A table of surface energy and work function for films with (001) faces

We calculated the surface energy and work function of 7 films with (001) faces with r2SCAN in GPAW and list the results below.

| crystal | crystal structure | film | surface energy (J/m²) | work function (eV) |
|---|---|---|---|---|
| SbO2(001) | C2/c | 14.3 Å | 1.85 | 6.67 |
| YSe(001) | rock salt | 11.4 Å | 0.48 | 2.82 |
| Sn(001) | I4_1/amd | 8.7 Å | 0.61 | 4.08 |
| Zr2N(001) | rutile | 4.9 Å | 2.28 | 3.36 |
| RhTe2(001) | Pa-3 | 12.9 Å | 0.43 | 4.57 |
| Zr(001) | fcc | 6.7 Å | 1.51 | 3.80 |
| HfTa2C3(001) | I4/mmm | 6.7 Å | 1.76 | 3.45 |

The surface energy ranges from 0.43 J/m² for RhTe2(001) to 2.28 J/m² for Zr2N(001). Knowing the surface energy of a crystal in this set says little about its work function.